**Results for crystals that contain phosphorus (minimum optical phonon frequency and formation energy)**

I calculated the minimum optical phonon frequency and formation energy of 12 crystals that contain phosphorus with PBE+D3(BJ), using Quantum ESPRESSO, and the values are collected in the table below. The column with the mean atomic mass is taken from the formula, not from the calculations.

| crystal | min. optical phonon at Γ (cm⁻¹) | formation energy (eV/atom) | mean atomic mass (u) |
|---|---|---|---|
| SiPbP2 (P3m1) | 57 | 0.07 | 74.31 |
| B2PN (Cm) | 280 | −0.40 | 16.65 |
| Zn2PCl (P3m1) | 42 | −0.45 | 49.30 |
| AlPS4 (I222) | 76 | −0.65 | 31.03 |
| AlB2PN2 (Cm) | 177 | −0.51 | 17.93 |
| Ge2P2Te (P-3m1) | 33 | 0.10 | 66.96 |
| Li5PH2 (P4/mmm) | 249 | −0.50 | 8.46 |
| Rb5PH2 (P4/mmm) | 36 | −0.13 | 57.54 |
| K5PH2 (P4/mmm) | 56 | −0.17 | 28.56 |
| AlPS4 (P-42c) | 68 | −0.66 | 31.03 |
| In2PBr (R3m) | 23 | −0.24 | 85.13 |
| Ga2PBr (R3m) | 39 | −0.30 | 62.58 |

Of all the crystals here, B2PN has the highest minimum optical phonon frequency, 280 cm⁻¹, and In2PBr the lowest minimum optical phonon frequency, 23 cm⁻¹. Where the mean atomic mass is higher, the minimum optical phonon frequency is mostly lower. SiPbP2 and Rb5PH2 don't fit the trend. Although SiPbP2 has the higher mean atomic mass (74.31 u versus 57.54 u), its minimum optical phonon frequency is higher: 57 cm⁻¹ against 36 cm⁻¹.